Calculated volume per atom, density and formation energy for crystals of space group Imm2

Listed here are 14 crystals of space group Imm2 together with their volume per atom, density and formation energy. The values were computed with PBEsol in VASP. The mean atomic mass requires no calculation of the kind described here. It is fixed by the formula.

```
crystal        volume per atom (Å³)  density (g/cm³)  formation energy (eV/atom)  mean atomic mass (u)
Si7Ge3Sn4                      24.3             4.34                      0.1081                    64
AlIn2As3                       26.3             5.07                     -0.2717                    80
In2Se3                         28.6             5.41                     -0.4754                    93
Zn2PbTe2Se                     31.1             5.99                     -0.3173                   112
Ti3MoN2                        12.2             6.08                     -1.2247                    45
WSnTe2S2                       27.6             6.24                     -0.2689                   104
Mg2Hg3Se5                      27.8             6.24                     -0.5915                   105
MgHg2Te2Se                     31.9             6.59                     -0.4247                   127
CdSn2TeSe2                     26.7             6.60                     -0.3747                   106
Al2WB2                         12.4             6.94                      0.1171                    52
LaAl2BiO6                      10.8             7.66                     -2.8286                    50
NbCrMoN3                        9.7             8.09                     -0.7258                    47
Al6Co2NiPtRh2                  12.5             8.16                     -0.8110                    62
Hf2Mo3SiCN3                    12.5             9.70                     -0.6931                    73
```

Of all entries, MgHg2Te2Se has the largest volume per atom (31.9 Å³) and NbCrMoN3 the smallest (9.7 Å³). The data show that a higher mean atomic mass is usually found alongside a larger volume per atom.

Compared with CdSn2TeSe2, In2Se3 has a larger volume per atom, 28.6 Å³ against 26.7 Å³. Its mean atomic mass, however, is lower: 93 u against 106 u. A mean volume per atom of 29.2 Å³ is found for the 5 crystals that contain selenium, and one of 16.5 Å³ for the others.

Not all of these crystals are known to be obtainable. Such calculations cannot decide this, and some exist only in calculation.